Calculated elastic constant C11 and Young's modulus for crystals that contain carbon

This table reports the elastic constant C11 and Young's modulus of 8 crystals that contain carbon, calculated with PBEsol using VASP 6.6.1. Mean atomic masses were obtained from the formulas and are not outputs of the calculations.

\begin{tabular}{lrrr}
\hline
crystal & C11 (GPa) & mean atomic mass (u) & Young's modulus (GPa) \\
\hline
SiC3 (P-4m2) & 655.47 & 16.0 & 607 \\
Zr2CN4 (P-3m1) & 230.96 & 35.8 & 94 \\
NbAlC2 (P4/mmm) & 496.42 & 36.0 & 397 \\
Ti2NbCN2 (I4/mmm) & 563.35 & 38.1 & 503 \\
NbVC2 (P-6m2) & 549.73 & 42.0 & 383 \\
Ti2GaC (R-3m) & 320.32 & 44.4 & 245 \\
Al2TeC (I-42d) & 152.37 & 48.4 & 132 \\
WSiC2 (P-4m2) & 352.13 & 59.0 & 190 \\
\hline
\end{tabular}

Moving to entries with a higher Young's modulus, one usually finds that the elastic constant C11 is higher as well. This does not hold for NbAlC2 compared with NbVC2. With a higher Young's modulus, 397 GPa versus 383 GPa, NbAlC2 nonetheless has a lower elastic constant C11, 496.42 GPa versus 549.73 GPa.

A mean elastic constant C11 of 536.50 GPa is found for the 3 entries that contain niobium, while the remaining entries give 342.25 GPa. Across the table, the elastic constant C11 ranges from 152.37 GPa for Al2TeC to 655.47 GPa for SiC3.